### Table of Fermi velocity and density of states near the Fermi level, crystals of space group R-3m

The table below lists Fermi velocity and density of states near the Fermi level for 8 crystals of space group R-3m, calculated with AM05 in Quantum ESPRESSO 7.5.

| crystal | mean Fermi velocity (×10⁵ m/s) | DOS within 0.2 eV of the Fermi level (states/eV per atom) |
|---|---|---|
| Al3Ni | 7.21 | 0.29 |
| AuPt | 6.42 | 0.58 |
| CuPt | 7.39 | 0.42 |
| AgPt | 8.56 | 0.38 |
| NbVC2 | 4.92 | 0.43 |
| Au | 12.75 | 0.29 |
| Al3Rh | 5.99 | 0.45 |
| FePt | 4.44 | 0.76 |

In most cases, the crystal with the higher density of states near the Fermi level has the lower Fermi velocity. AuPt goes against this: its density of states near the Fermi level is higher than that of NbVC2 (0.58 states/eV per atom against 0.43 states/eV per atom), yet its Fermi velocity is higher (6.42 ×10⁵ m/s against 4.92 ×10⁵ m/s). Fermi velocity is not monotonic down the group: CuPt 7.39 ×10⁵ m/s, AgPt 8.56 ×10⁵ m/s, AuPt 6.42 ×10⁵ m/s. Fermi velocity ranges from 4.44 ×10⁵ m/s for FePt to 12.75 ×10⁵ m/s for Au.